# Films that contain indium: minimum direct gap and ionisation energy

We run the unnamed code with r2SCAN+rVV10 on 9 films that contain indium and report their calculated minimum direct gap and ionisation energy in the table.

```
crystal,crystal structure,film,minimum direct gap (eV),ionisation energy (eV)
LiInSe2(010),Pna2_1,4.3 Å,2.748,6.421
ScAl2InO6(010),P2_1/c,10.3 Å,2.636,6.286
InAgS2(010),Pna2_1,8.2 Å,1.642,6.126
YSc2In2N5(010),Imm2,9.2 Å,1.375,4.072
AlInCu2O4(10-10),P-3m1,8.1 Å,1.253,4.840
ZnInAsTe(11-20),R3m,6.4 Å,1.022,5.263
In6SbAs2P3(10-10),P31m,19.2 Å,0.872,5.019
ScInN2(110),P4/mmm,4.5 Å,0.852,3.879
InCuO2(11-20),P6_3/mmc,5.0 Å,0.479,4.556
```

Where the minimum direct gap is larger, the ionisation energy is usually higher too. YSc2In2N5(010) and In6SbAs2P3(10-10) run against this tendency: YSc2In2N5(010) has the larger minimum direct gap of the two (1.375 eV against 0.872 eV), yet its ionisation energy, 4.072 eV, is lower than that of In6SbAs2P3(10-10), 5.019 eV. The ionisation energy reaches its maximum for LiInSe2(010) (6.421 eV) and its minimum for ScInN2(110) (3.879 eV).